We begin with a table of 6 crystals of space group P4/nmm and their Grüneisen parameter, density and entropy at 298 K. The values come from calculations with PBEsol, carried out in VASP.

```
crystal  Grüneisen parameter at 300 K  density (g/cm³)  entropy at 298 K (J/(K·mol of atoms))
KLiSe                           1.364            2.907                                     34
NaZnAs                          1.412            4.529                                     37
SrZnSbF                         1.389            5.732                                     38
BaAgTeF                         1.730            6.830                                     43
Cu2As                           2.319            8.147                                     38
TaSiAs                          1.567            9.917                                     26
```

There is a tendency in the table for the Grüneisen parameter to be larger where the density is higher. The tendency is not without exceptions. Compare SrZnSbF with NaZnAs: the density of SrZnSbF, 5.732 g/cm³, is higher than the 4.529 g/cm³ of NaZnAs, and yet the Grüneisen parameter of SrZnSbF, 1.389, is smaller than that of NaZnAs, 1.412.